Calculated maximum shift of a host atom, defect formation energy and outward shift of the neighbours of potassium vacancies

Calculated values of maximum shift of a host atom, defect formation energy and outward shift of the neighbours for 14 potassium vacancies are collected in the table. The calculations used r2SCAN in the unnamed code.

| crystal | crystal structure | defect | max. shift of a host atom (Å) | defect formation energy (eV) | mean outward shift of neighbours (Å) |
|---|---|---|---|---|---|
| K2SiF6 | Fm-3m | K vacancy, cell of 35 atoms | 0.08 | 7.88 | 0.07 |
| K2WO4 | C2/m | K vacancy (site 2 of 2), cell of 27 atoms | 0.26 | 5.72 | 0.08 |
| K2BrClO6 | R3m | K vacancy (site 1 of 2), cell of 69 atoms | 0.49 | 5.65 | 0.26 |
| K2BrCl | P4/mmm | K vacancy (next to 2 Br and 4 Cl), cell of 31 atoms | 0.18 | 5.61 | 0.13 |
| KNiF3 | cubic perovskite | K vacancy, cell of 39 atoms | 0.07 | 5.38 | 0.07 |
| K2NbSbO6 | Pmm2 | K vacancy, cell of 39 atoms | 0.05 | 5.02 | 0.03 |
| KTaO3 | cubic perovskite | K vacancy, cell of 39 atoms | 0.03 | 4.93 | 0.03 |
| K2PtCl4 | P4/mmm | K vacancy, cell of 27 atoms | 0.15 | 4.64 | 0.06 |
| K3NbO8 | I-42m | K vacancy (12-fold site), cell of 23 atoms | 0.10 | 4.53 | 0.05 |
| K2RuMoO6 | P4/mmm | K vacancy, cell of 29 atoms | 0.04 | 3.45 | 0.00 |
| KFeSe2 | C2/c | K vacancy, cell of 31 atoms | 0.21 | 3.29 | 0.05 |
| KLaZnH6 | P3m1 | K vacancy, cell of 53 atoms | 0.15 | 2.42 | 0.00 |
| KHg2 | Imma | K vacancy, cell of 23 atoms | 0.13 | 1.29 | -0.04 |
| KCrO2 | C2/m | K vacancy, cell of 31 atoms | 0.15 | 1.28 | 0.04 |

With 0.26 Å, the K vacancy in K2BrClO6 has the largest outward shift of the neighbours in the table, while the K vacancy in KHg2 has the smallest, -0.04 Å. A tendency is clear: where the outward shift of the neighbours is larger, the defect formation energy is mostly higher too. Against the trend, the defect formation energy of the K vacancy in KCrO2 (1.28 eV) is lower than that of the K vacancy in K2RuMoO6 (3.45 eV), even though the outward shift of the neighbours of the K vacancy in KCrO2 is larger, 0.04 Å against 0.00 Å. Taking the 3 crystals that contain chlorine as one group, their mean outward shift of the neighbours is 0.15 Å, against 0.03 Å for the rest.

Defect energies are given for neutral defects, with atoms exchanged with the pure elements.